Change in volume per atom and substitution energy for a set of point defects in crystals that contain sulfur

We calculated the change in volume per atom and substitution energy for 15 point defects in crystals that contain sulfur and collected the results in the table below. The method was PET-OMat-S+D3(BJ), and the program was UPET.

| crystal | crystal structure | defect | change in volume (%) | substitution energy (eV) |
|---|---|---|---|---|
| Mo2SeS3 | C2/m | In-doped, cell of 24 atoms | 3.132 | 4.52 |
| WSeS | C2/m | Bi-doped, cell of 24 atoms | 2.417 | 1.94 |
| MgZnCdS3 | P3m1 | Br-doped, cell of 24 atoms | 1.839 | 0.20 |
| WMoS4 | P-6m2 | Sc-doped, cell of 24 atoms | 1.065 | -0.21 |
| Cd2HgS3 | P3m1 | Se-doped, cell of 36 atoms | 0.728 | 0.25 |
| Zn3In2S6 | P3m1 | Al-doped, cell of 33 atoms | 0.689 | 0.34 |
| ZnS | P6_3mc | Pt-doped, cell of 32 atoms | 0.161 | 3.08 |
| Ga2In2Se3S | P3m1 | As-doped, cell of 32 atoms | 0.013 | 1.22 |
| GaIn3Se3S | P3m1 | Hg-doped, −1.6% biaxial strain in the (0001) plane, cell of 32 atoms | -0.316 | 1.04 |
| MoS2 | P6_3/mmc | P-doped, +1.5% biaxial strain in the (0001) plane, cell of 24 atoms | -0.563 | 1.52 |
| ZrSnSe3S | Cm | Ta-doped, cell of 36 atoms | -1.056 | 1.58 |
| CdS | zinc blende | Pd-doped, cell of 32 atoms | -1.057 | 2.37 |
| In4Se3S | P3m1 | Ga-doped, cell of 32 atoms | -1.084 | -0.07 |
| Rb2MnS2 | Ibam | Cu-doped, cell of 30 atoms | -1.374 | 0.69 |
| WMoTeS3 | P3m1 | N-doped, cell of 24 atoms | -1.553 | 1.91 |

Looking down the substitution energy column, we found the largest value for In-doped Mo2SeS3 (4.52 eV) and the smallest for Sc-doped WMoS4 (-0.21 eV). Sorting the crystals by change in volume per atom did not put the substitution energy in any clear order.